The values below are density and formation energy of 12 crystals of three elements, computed with PBEsol as implemented in VASP. The mean atomic mass is not a calculated result but follows from the formula.

```
crystal   structure  density (g/cm³)  formation energy (eV/atom)  mean atomic mass (u)
TiSi3O8         P-4              2.1                      -2.909                 21.68
ZnCN2          R-3m              4.2                      -0.056                 26.35
SnPb2C        P-4m2              8.6                       0.920                136.28
Zr2RuN     P6_3/mmc              8.4                      -1.037                 74.38
Ni2PI          P3m1              6.0                      -0.077                 68.81
MgMn4O8        R-3m              4.6                      -1.884                 28.62
NiPtSi     P6_3/mmc             12.6                      -0.536                 93.95
YAlS3          R-3c              3.7                      -1.488                 42.41
K2ReCl6       Fm-3m              3.4                      -1.310                 53.01
Ga3B2As5        R3m              5.3                      -0.011                 60.54
LaLuN2       P4/mmm              9.0                      -1.519                 85.47
ZnHg3S4      P6_3mc              6.9                      -0.324                 99.42
```

- Most crystals with a higher mean atomic mass also show a higher density, although the pattern is not strict.
- Against this tendency, SnPb2C combines a higher mean atomic mass than NiPtSi (136.28 u against 93.95 u) with a density that is lower (8.6 g/cm³ against 12.6 g/cm³).
- Density is mean atomic mass divided by volume per atom. For SnPb2C the volume per atom is 26.24 Å³, for NiPtSi it is 12.39 Å³. This larger volume more than offsets the heavier atoms of SnPb2C, which makes SnPb2C the less dense crystal.
- Of all entries, NiPtSi has the highest density, 12.6 g/cm³, and TiSi3O8 the lowest, 2.1 g/cm³.